Calculation record: density of states near the Fermi level and Fermi velocity of crystals of three elements

Calculations with LDA in Quantum ESPRESSO gave the density of states near the Fermi level and Fermi velocity of 11 crystals of three elements, which the table reports. The column of mean atomic mass is derived from the formula alone.

| crystal | structure | DOS within 0.2 eV of the Fermi level (states/eV per atom) | mean Fermi velocity (×10⁵ m/s) | mean atomic mass (u) |
|---|---|---|---|---|
| Ti2RuMo | P4/mmm | 0.768 | 4.9 | 73.2 |
| TaAl2Ni | I-4m2 | 0.751 | 3.2 | 73.4 |
| TiTaCu2 | Pmmm | 0.876 | 4.2 | 89.0 |
| TiMoN2 | P-3m1 | 0.260 | 3.7 | 43.0 |
| HfTiGe2 | Amm2 | 0.437 | 3.9 | 92.9 |
| HfTeS | P3m1 | 0.254 | 4.3 | 112.7 |
| InAuSb2 | R3m | 0.604 | 6.3 | 138.8 |
| ZrMoSi2 | R-3m | 0.636 | 3.4 | 60.8 |
| NbWB2 | Amm2 | 0.366 | 6.0 | 74.6 |
| YInCu2 | Heusler | 0.327 | 6.9 | 82.7 |
| MnZn2Ni | P4/mmm | 0.640 | 3.9 | 61.1 |

TiTaCu2 shows the highest density of states near the Fermi level in the table, 0.876 states/eV per atom. The lowest density of states near the Fermi level, 0.254 states/eV per atom, belongs to HfTeS. The Fermi velocity and the density of states near the Fermi level appear unrelated in these data.